Each row is one of 15 crystals of four elements, and the columns give the shear modulus and volume per atom. The numbers are calculated, using PET-OMat-S as implemented in UPET.

| crystal | structure | shear modulus (GPa) | volume per atom (Å³) |
|---|---|---|---|
| MgIn2Se2S2 | C2 | 14 | 27.961 |
| Mg3Cd3SeS5 | Cm | 18 | 25.207 |
| Zn2SnTe2Se | P-3m1 | 20 | 24.991 |
| MnCdPI | P3m1 | 6 | 24.068 |
| Be3Cd2TeS4 | R3m | 25 | 20.064 |
| Zr4Pd3PtGe4 | Pm | 72 | 17.395 |
| Hf2TiNiSi8 | Pm | 59 | 15.339 |
| PtRuSiGe | Pm | 77 | 15.137 |
| V4MoAs4C | P3m1 | 100 | 14.060 |
| Ni5Pt2IrSi8 | Pm | 74 | 13.273 |
| Ca2NiMoO6 | Fm-3m | 65 | 11.976 |
| Zr2VCN2 | Immm | 144 | 11.390 |
| Sc2Ga2InN5 | R-3m | 99 | 11.147 |
| HfSiGe4N8 | C2/m | 144 | 10.550 |
| Hf2TiV2N5 | Immm | 135 | 10.299 |

If you sort by volume per atom, the shear modulus tends to drop as you go along. It is a tendency, not a strict rule. Not every pair fits. For PtRuSiGe the volume per atom is 15.137 Å³ and for Ca2NiMoO6 it is 11.976 Å³, so PtRuSiGe is ahead there. Its shear modulus, however, is higher: 77 GPa for PtRuSiGe, 65 GPa for Ca2NiMoO6. The volume per atom is largest for MgIn2Se2S2 (27.961 Å³) and smallest for Hf2TiV2N5 (10.299 Å³).